The following table summarizes the Poisson's ratio, formation energy and bulk modulus calculated for 10 crystals that contain phosphorus, where every calculation used PBE+D4 in CP2K.

```
crystal    structure  Poisson's ratio  formation energy (eV/atom)  bulk modulus (GPa)
GaBP2            R3m             0.19                       -0.20               108.3
Al2SbP         P-4m2             0.27                       -0.28                67.6
Al3AsP2         Imm2             0.27                       -0.55                83.0
Al3AsP2        I-4m2             0.27                       -0.55                83.0
Al2PN         Pmc2_1             0.27                       -0.90               126.9
InP        rock salt             0.29                       -0.04                82.8
In3AsP2         Imm2             0.30                       -0.19                61.4
In3SbAsP          Cm             0.30                       -0.13                52.3
NaCaIn3P4      P-43m             0.34                       -0.32                50.9
NaSrIn3P4      P-43m             0.39                       -0.27                47.4
```

The Poisson's ratio ranges from 0.19 for GaBP2 to 0.39 for NaSrIn3P4. A lower Poisson's ratio is mostly found in crystals whose bulk modulus is higher. This trend does not hold for every pair, however. Of Al2PN and GaBP2, Al2PN has the higher bulk modulus (126.9 GPa against 108.3 GPa), yet its Poisson's ratio (0.27) is higher than that of GaBP2 (0.19).